The table lists the calculated lattice parameter c, maximum zone-centre phonon frequency without LO shift, volume per atom and minimum direct gap of 7 crystals of the CdI2 type, obtained with LDA in SIESTA.

```
crystal  c (Å)  max. phonon at Γ, no LO shift (cm⁻¹)  volume per atom (Å³)  minimum direct gap (eV)
MgI2     6.698                                   278                 32.60                      3.8
HfSe2    5.961                                   220                 23.34                      1.3
SiS2     5.702                                   578                 17.51                      1.9
HfO2     4.524                                   570                 13.26                      4.9
SnO2     4.358                                   496                 12.87                      1.5
GeO2     4.433                                   601                 10.56                      2.9
SiO2     4.404                                   853                  9.01                      6.5
```

Among these crystals the maximum zone-centre phonon frequency without LO shift is highest for SiO2 (853 cm⁻¹) and lowest for HfSe2 (220 cm⁻¹). A larger volume per atom tends to go with a lower maximum zone-centre phonon frequency without LO shift. The tendency does not hold for SiS2 and SnO2: the volume per atom of SiS2 is larger (17.51 Å³ against 12.87 Å³), while its maximum zone-centre phonon frequency without LO shift is higher (578 cm⁻¹ against 496 cm⁻¹). The series SiO2 853 cm⁻¹, GeO2 601 cm⁻¹, SnO2 496 cm⁻¹, differing by one element down a group, shows a maximum zone-centre phonon frequency without LO shift falling at every step.